For 14 crystals of three elements, the net spin moment per atom and band gap on the k-point mesh were calculated with r2SCAN in VASP, and the results are collected below. The crystal structures had been relaxed beforehand with a different method, PBE+U. Gaps under 0.1 eV are given as zero.

| crystal | structure | net moment per atom (μB) | gap on the k-point mesh (eV) |
|---|---|---|---|
| Ca2Mn7F18 | P-1 | 0.2 | 3.14 |
| NiSnF4 | C2/c | 0.0 | 2.64 |
| ScCrO3 | Pnma | 0.6 | 2.09 |
| FeI3O9 | P6_3 | 0.0 | 1.92 |
| Na3Co2F7 | Fmmm | 0.0 | 1.70 |
| K6Cr2O7 | P2_1/c | 0.0 | 1.67 |
| FeAg2F5 | I4_1/amd | 0.6 | 1.24 |
| MnHg2F4 | Pbam | 0.0 | 1.00 |
| K2Cr4O9 | P4_2/m | 0.0 | 0.41 |
| NaV11O17 | Cm | 0.1 | 0.10 |
| Cr8Ag5O16 | P-1 | 0.7 | 0.00 |
| Sr3V2O7 | I4/mmm | 0.0 | 0.00 |
| TlNi2F6 | P4_2/mnm | 0.0 | 0.00 |
| Cr2Ag5O6 | P-31m | 0.4 | 0.00 |

Knowing the net spin moment per atom of one of these crystals tells us little about its band gap on the k-point mesh.